### Properties of crystals of four elements: elastic constant C44 and longitudinal speed of sound

For 11 crystals of four elements, the elastic constant C44 and longitudinal speed of sound were computed with PBEsol using VASP 6.6.1, and the results are given in the table.

| crystal | structure | C44 (GPa) | longitudinal speed of sound (km/s) |
|---|---|---|---|
| Cd5HgTe4Se2 | P3m1 | 12 | 3.2 |
| Sr3HfTi2O9 | P-3m1 | 119 | 7.3 |
| MgCd3SeS3 | R3m | 15 | 4.3 |
| GaIn5SbAs5 | P3m1 | 21 | 4.0 |
| Cd4TeSeS2 | P3m1 | 12 | 3.6 |
| CuAg2PS4 | I-4 | 6 | 4.4 |
| CaGaGeH | P3m1 | 39 | 5.0 |
| AlGaIn2N4 | P3m1 | 58 | 6.5 |
| SrMnTeO6 | P312 | 44 | 5.9 |
| ScGaInN3 | P3m1 | 96 | 7.2 |
| Zr4Zn3SnO12 | Im-3 | 62 | 7.0 |

- Values of the longitudinal speed of sound extend from 7.3 km/s in the case of Sr3HfTi2O9 to 3.2 km/s in the case of Cd5HgTe4Se2.
- Across the table, the longitudinal speed of sound is usually higher where the elastic constant C44 is higher.
- The tendency does not hold for GaIn5SbAs5 and CuAg2PS4: GaIn5SbAs5 has the higher elastic constant C44 of the two, 21 GPa against 6 GPa, but its longitudinal speed of sound, 4.0 km/s, is lower than that of CuAg2PS4, 4.4 km/s.